Work function and density of states near the Fermi level of films that contain silicon, calculated values

The following table gives the work function and density of states near the Fermi level for 6 films that contain silicon. These values come from PBE+D3(BJ) calculations carried out in CP2K 2026.2. The calculations start from structures previously relaxed with PBEsol.

\begin{tabular}{lrrrr}
\hline
crystal & crystal structure & film & work function (eV) & DOS within 0.2 eV of the Fermi level (states/eV per atom) \\
\hline
NaAlSi(100) & P4/nmm & 16.4 Å & 3.56 & 0.088 \\
Si5GeC2(11-20) & R3m & 8.2 Å & 4.65 & 0.153 \\
Si2GeC(11-20) & P3m1 & 5.2 Å & 4.69 & 0.198 \\
Si4Ge2SnC3(11-20) & P3m1 & 5.2 Å & 4.73 & 0.286 \\
Si2Ge4Sn3C(100) & Imm2 & 8.0 Å & 4.31 & 0.398 \\
BaSi2(11-20) & P6/mmm & 4.1 Å & 3.29 & 0.446 \\
\hline
\end{tabular}

In this table, the work function and the density of states near the Fermi level vary largely independently of each other. Si4Ge2SnC3(11-20) has the largest work function in the table, and BaSi2(11-20) has the smallest work function.